**Calculated densities of states at the Fermi level of crystals of three elements**

The table gives the densities of states at the Fermi level calculated for 7 crystals of three elements. The calculations were performed with VASP 6.6.1 at the LAK level. Prior to these calculations, all structures were relaxed at the LDA level. The values of the mean atomic mass follow from the formula of each crystal and are not computed quantities.

```
crystal           mean atomic mass (u)  DOS at the Fermi level (states/eV per atom)
NiPdSi2 (Pmn2_1)                 55.32                                         0.28
NiPdGe2 (Pmn2_1)                 77.59                                         0.28
Al2NiRu (P4/mmm)                 53.43                                         0.35
HfWO4 (Cmmm)                     71.05                                         0.72
TiWO4 (Cmmm)                     49.28                                         0.56
CuAg2Sn (P2_1/m)                 99.50                                         0.21
NiPdSn2 (Pmn2_1)                100.63                                         0.24
```

The density of states at the Fermi level ranges from 0.21 states/eV per atom for CuAg2Sn to 0.72 states/eV per atom for HfWO4. On the whole, crystals with a higher density of states at the Fermi level are found to have a lower mean atomic mass. An exception is found for HfWO4 and Al2NiRu. The density of states at the Fermi level of HfWO4 is higher (0.72 states/eV per atom against 0.35 states/eV per atom), yet its mean atomic mass is higher (71.05 u against 53.43 u). For the 4 crystals that contain nickel, the density of states at the Fermi level averages 0.29 states/eV per atom, against 0.50 states/eV per atom for all other entries.